Change in volume per atom and distance to the site's neighbours in sulfur-doped crystals that contain silicon

For 14 sulfur-doped crystals that contain silicon, the change in volume per atom and distance to the site's neighbours given below were obtained from r2SCAN calculations performed in VASP 6.6.1.

```
crystal     crystal structure                     defect  change in volume (%)  mean distance to neighbours (Å)
Sr3SiO                   Pnma  S-doped, cell of 40 atoms                 4.066                           2.8111
SiGe                     Imm2  S-doped, cell of 32 atoms                -0.355                           2.4601
Si                   P6_3/mmc  S-doped, cell of 36 atoms                -0.100                           2.4341
Be2SiGeAs4                I-4  S-doped, cell of 32 atoms                -0.436                           2.3129
Mg2SiGeN4                  Pc  S-doped, cell of 32 atoms                 4.574                           2.2978
BeSiAs2                 I-42d  S-doped, cell of 32 atoms                -0.963                           2.2811
Si3Ge3N8                 Imm2  S-doped, cell of 28 atoms                 5.059                           2.2386
SiC                  wurtzite  S-doped, cell of 36 atoms                 2.962                           2.2199
SiGe5N8                    Pm  S-doped, cell of 28 atoms                 5.898                           2.2148
Si2GeN4                  Imma  S-doped, cell of 28 atoms                 5.254                           2.2117
Si5GeN8                  R-3m  S-doped, cell of 28 atoms                 5.289                           2.1728
Si3N4                    P31c  S-doped, cell of 28 atoms                 2.851                           2.1685
Si3Sn3N8                  P-6  S-doped, cell of 28 atoms                 6.507                           2.1622
Si3Bi2O9               P6_3/m  S-doped, cell of 28 atoms                 5.865                           2.1104
```

In most cases, the change in volume per atom is smaller where the distance to the site's neighbours is larger. S-doped Sr3SiO and S-doped BeSiAs2 depart from this tendency. S-doped Sr3SiO has the larger distance to the site's neighbours (2.8111 Å against 2.2811 Å), yet its change in volume per atom (4.066 %) is larger than that of S-doped BeSiAs2 (-0.963 %). S-doped Sr3SiO has the largest distance to the site's neighbours in the table (2.8111 Å), and S-doped Si3Bi2O9 the smallest distance to the site's neighbours (2.1104 Å). Averaged over the 7 crystals that contain nitrogen, the distance to the site's neighbours is 2.2095 Å. For the remaining crystals, the mean is 2.3757 Å. S-doped Mg2SiGeN4 (2.2978 Å) and S-doped BeSiAs2 (2.2811 Å) are nearly matched in distance to the site's neighbours. Their change in volume per atom, by contrast, is 4.574 % and -0.963 %, respectively.